Here the distance to the site's neighbours, maximum atomic spin moment and change in volume per atom of 10 point defects in crystals that contain zinc are shown. Each value was calculated in VASP, with PBEsol as the method.

| crystal | crystal structure | defect | mean distance to neighbours (Å) | max. spin moment of an atom (μB) | change in volume (%) |
|---|---|---|---|---|---|
| TiZnPd2 | P4/mmm | 25% Mn | 2.72 | 3.855 | -1.0 |
| Zn3CdO4 | Amm2 | 16.7% Cu | 2.00 | 0.557 | -0.3 |
| Cs3ZnBr5 | I4/mcm | Cu-doped, cell of 36 atoms | 2.37 | 0.422 | -0.3 |
| MgZn2O3 | R3 | Cu-doped, cell of 24 atoms | 1.98 | 0.590 | -0.2 |
| MgZnO2 | P-6m2 | Cu-doped, cell of 32 atoms | 2.06 | 0.594 | -0.1 |
| Zn2Al3InO8 | Cm | N-doped, cell of 28 atoms | 2.05 | 0.406 | 0.3 |
| Zn2Al3GaO8 | R-3m | N-doped, cell of 28 atoms | 1.95 | 0.398 | 0.5 |
| Mg3ZnSi4N8 | P1 | 6.25% O | 1.74 | 0.187 | 1.3 |
| ZnHgSiSe4 | I-4 | Bi-doped, cell of 35 atoms | 2.73 | 0.121 | 2.6 |
| InGaZnO4 | R3m | Hg-doped, cell of 28 atoms | 2.15 | 0.186 | 3.5 |

From these values, no clear connection between change in volume per atom and distance to the site's neighbours can be drawn. The table can be split into the 6 crystals that contain oxygen and the rest. The mean distance to the site's neighbours is 2.03 Å for the first group and 2.39 Å for the second.